## A table of density, lattice parameter b, mean nearest-neighbour distance and formation energy for crystals of space group Pm that contain tellurium

This table gives calculated values of density, lattice parameter b, mean nearest-neighbour distance and formation energy for 12 crystals of space group Pm that contain tellurium. The calculations were done with rev-vdW-DF2 in VASP.

```
crystal       density (g/cm³)  b (Å)  mean nearest-neighbour distance (Å)  formation energy (eV/atom)
PtMo3Te3Se4S              7.4   3.45                               2.5450                       -0.42
PtReTe2Se2                9.5   3.58                               2.5706                       -0.07
ZrWMo2Te6Se2              7.6   3.52                               2.6734                       -0.39
InSb3Te6                  6.4   4.33                               3.0203                       -0.16
W4TeSe4S3                 8.7   3.28                               2.4844                       -0.63
MoTeSe                    7.3   3.42                               2.6050                       -0.45
Mo4TeSe4S3                6.4   3.28                               2.4812                       -0.75
W3MoTeSe3S4               8.0   3.26                               2.4751                       -0.70
Ti4Te7Se                  6.0   3.71                               2.7302                       -0.65
WMo3TeSe3S4               6.7   3.26                               2.4667                       -0.77
Mo4Te3Se3S2               6.8   3.33                               2.5697                       -0.49
ReMo3Te4Se4               7.9   3.38                               2.6016                       -0.32
```

As a rule, crystals with a larger mean nearest-neighbour distance also have a larger lattice parameter b, though there are exceptions. Compared with PtReTe2Se2, MoTeSe has the larger mean nearest-neighbour distance (2.6050 Å against 2.5706 Å), yet its lattice parameter b of 3.42 Å is smaller than the 3.58 Å of PtReTe2Se2. Averaged over the 8 crystals that contain molybdenum, the lattice parameter b is 3.36 Å, compared with 3.73 Å for the remaining crystals.